Table of distance to the site's neighbours, change in volume per atom and maximum gap near the Fermi level for point defects in crystals that contain yttrium

I calculated the distance to the site's neighbours, change in volume per atom and maximum gap near the Fermi level of 8 point defects in crystals that contain yttrium with PBEsol, using VASP 6.6.1, and collected the results in the following table.

| crystal | crystal structure | defect | mean distance to neighbours (Å) | change in volume (%) | max. gap near the Fermi level (eV) |
|---|---|---|---|---|---|
| Cs2NaYF6 | Fm-3m | Lu-doped, cell of 40 atoms | 2.14 | -0.38 | 6.214 |
| LaYO3 | P3m1 | 16.7% Ca | 2.29 | 0.58 | 4.100 |
| LaY2AlO6 | R3 | Bi-doped, cell of 30 atoms | 2.37 | 0.82 | 3.111 |
| YInN2 | R-3m | O-doped, cell of 28 atoms | 2.44 | 0.83 | 1.577 |
| Y2ScInN4 | I-4m2 | Sn-doped, cell of 32 atoms | 2.32 | -0.02 | 0.789 |
| Y2Sc2InN5 | R3m | Hg-doped, cell of 40 atoms | 2.43 | 0.63 | 0.525 |
| Y2CoAgSb2 | R3m | Mg-doped, cell of 24 atoms | 2.91 | 1.06 | 0.259 |
| YCuSO | Pmm2 | F-doped, +1.6% biaxial strain in the (001) plane, cell of 32 atoms | 2.67 | -0.76 | 0.201 |

Crystals with a larger maximum gap near the Fermi level tended to have a smaller distance to the site's neighbours. The trend was broken by Bi-doped LaY2AlO6 and Sn-doped Y2ScInN4: although the maximum gap near the Fermi level of Bi-doped LaY2AlO6 (3.111 eV) was larger than that of Sn-doped Y2ScInN4 (0.789 eV), its distance to the site's neighbours (2.37 Å) was larger than that of Sn-doped Y2ScInN4 (2.32 Å). The largest distance to the site's neighbours in the table was found for Mg-doped Y2CoAgSb2, at 2.91 Å, while the smallest distance to the site's neighbours was that of Lu-doped Cs2NaYF6, at 2.14 Å.